The table below lists the product of resistivity and mean free path, density of states near the Fermi level and Fermi velocity of 10 crystals of the CsCl type, all calculated with PBE in FLEUR MaX-R8.1. The geometries entering these calculations come from an earlier relaxation with PBEsol.

```
crystal  resistivity × mean free path (×10⁻¹⁶ Ω m²)  DOS within 0.2 eV of the Fermi level (states/eV per atom)  mean Fermi velocity (×10⁵ m/s)
TiRu                                          14.37                                                      0.255                            7.32
CaPd                                          16.31                                                      0.389                            6.42
GaNi                                           7.07                                                      0.426                            7.32
LuAu                                          11.38                                                      0.481                            7.19
CaHg                                          10.57                                                      0.560                            7.88
TaMo                                           6.64                                                      0.581                            8.09
NbMo                                           6.23                                                      0.581                            8.59
ScAg                                          10.26                                                      0.839                            4.44
ReW                                            4.88                                                      0.848                            6.41
WSi                                            4.41                                                      1.084                            4.74
```

Of the crystals listed, CaPd has the largest product of resistivity and mean free path, 16.31 ×10⁻¹⁶ Ω m², and WSi the smallest, 4.41 ×10⁻¹⁶ Ω m². If the crystals are compared in pairs, the one with the larger product of resistivity and mean free path mostly has the lower density of states near the Fermi level. CaHg and GaNi show that the rule can fail. The product of resistivity and mean free path is larger for CaHg (10.57 ×10⁻¹⁶ Ω m²) than for GaNi (7.07 ×10⁻¹⁶ Ω m²), whereas the density of states near the Fermi level is higher for CaHg (0.560 states/eV per atom) than for GaNi (0.426 states/eV per atom).